The band gaps of 14 crystals that contain zirconium are shown below. They were computed with VASP at the HSE06 level. Structure relaxation was done earlier, with LDA. The mean atomic mass was not computed in the calculations. It is derived from the formula.

```
crystal     structure  mean atomic mass (u)  band gap (eV)
Zr2HfTiO8          P1                  44.7           4.55
ZrTiSn2O6        P4mm                  47.3           1.99
Sr2ZrHfO6        I4/m                  54.1           5.59
Ba2ZrSnO6       Fm-3m                  58.1           6.11
ZrSnO4           Cmmm                  45.7           4.06
Ba2ZrHfO6       Fm-3m                  64.0           4.93
Zr2HfTiO8        Pmm2                  44.7           4.29
ZrHf3O8          P2/m                  62.9           5.53
Sr2ZrSnO6       Fm-3m                  48.1           6.18
ZrTi2Pb3O9       Pmm2                  63.5           3.29
ZrO2         P4_2/nmc                  41.1           5.71
ZrHfTi2O8          Pm                  41.1           5.07
Sr2ZrTiO6        Amm2                  41.0           4.22
ZrHf2TiO8       P-42m                  52.0           5.20
```

In this table, the mean atomic mass and the band gap show no clear relation. ZrHf3O8 and ZrTi2Pb3O9 have nearly the same mean atomic mass, 62.9 u and 63.5 u. Their band gap differs clearly, at 5.53 eV and 3.29 eV. The band gap of Sr2ZrSnO6 is 6.18 eV. This is the largest value in the table. The band gap of ZrTiSn2O6 is the smallest, at 1.99 eV. These calculations do not tell whether each crystal can be made. Some are known only on paper.